### Table of band gaps: crystals of space group R3m

Using GPAW 26.7.0 and HSE06@PBE, the band gaps were calculated for 13 crystals of space group R3m. The results are tabulated below. All calculations start from structures relaxed with PBE+D3(BJ). Unlike the other columns, the mean atomic mass is obtained from the formula rather than from the calculations.

```
crystal    band gap (eV)  mean atomic mass (u)
K4PbTeC            1.612                 71.89
ZrCl2              1.320                 54.04
RbNaBr2O8          4.371                 33.02
YAlO3              3.546                 32.78
RbKBr2O8           4.949                 34.36
HgPbTeSe           1.081                153.59
BiSbTeS2           1.382                104.49
RbLiBr2O8          4.636                 31.68
LuAgPF             1.184                 83.20
GaBPN              1.657                 31.38
ZnSnTe2            0.246                109.82
ZnPbTeSe           1.023                119.79
GaBiCS             1.874                 80.69
```

Among the crystals listed, RbKBr2O8 has the largest band gap, at 4.949 eV, while ZnSnTe2 has the smallest, at 0.246 eV. Crystals with a higher mean atomic mass tend to have a smaller band gap, although the trend is not without exceptions. A case that does not fit is the comparison of RbKBr2O8 (mean atomic mass 34.36 u, band gap 4.949 eV) with GaBPN (mean atomic mass 31.38 u, band gap 1.657 eV), where the higher mean atomic mass is accompanied by a larger band gap. For RbLiBr2O8 the mean atomic mass is 31.68 u and the band gap 4.636 eV. For GaBPN the values are 31.38 u and 1.657 eV, so only the band gap differs appreciably. No consistent direction of the band gap is seen down the group: RbLiBr2O8 4.636 eV, RbNaBr2O8 4.371 eV, RbKBr2O8 4.949 eV.